## A table of formation energy and Poisson's ratio for crystals that contain bismuth

We calculated the formation energy and Poisson's ratio of 7 crystals that contain bismuth with PBEsol, using Quantum ESPRESSO, and collected the results in the table below.

| crystal | structure | formation energy (eV/atom) | Poisson's ratio |
|---|---|---|---|
| AlGaBiP | P3m1 | −0.1054 | 0.31 |
| AlGaBi2 | I-42d | 0.0836 | 0.28 |
| Sc4Bi3Sb | Pm-3m | −0.7940 | 0.28 |
| La4Bi3Sb | Pm-3m | −1.1127 | 0.27 |
| Al3BiAs2 | Imm2 | −0.2215 | 0.27 |
| YBi | rock salt | −0.9654 | 0.26 |
| Li2NbBiO6 | R-3 | −1.9099 | 0.25 |

There is a clear tendency here. Where the Poisson's ratio is higher, the formation energy is usually higher too. AlGaBiP and AlGaBi2 run the other way. The Poisson's ratio of AlGaBiP, at 0.31, is higher than the 0.28 of AlGaBi2, yet the formation energy of AlGaBiP is lower, at −0.1054 eV/atom against 0.0836 eV/atom. AlGaBi2 has the highest formation energy in the table, at 0.0836 eV/atom. Li2NbBiO6 has the lowest formation energy, at −1.9099 eV/atom.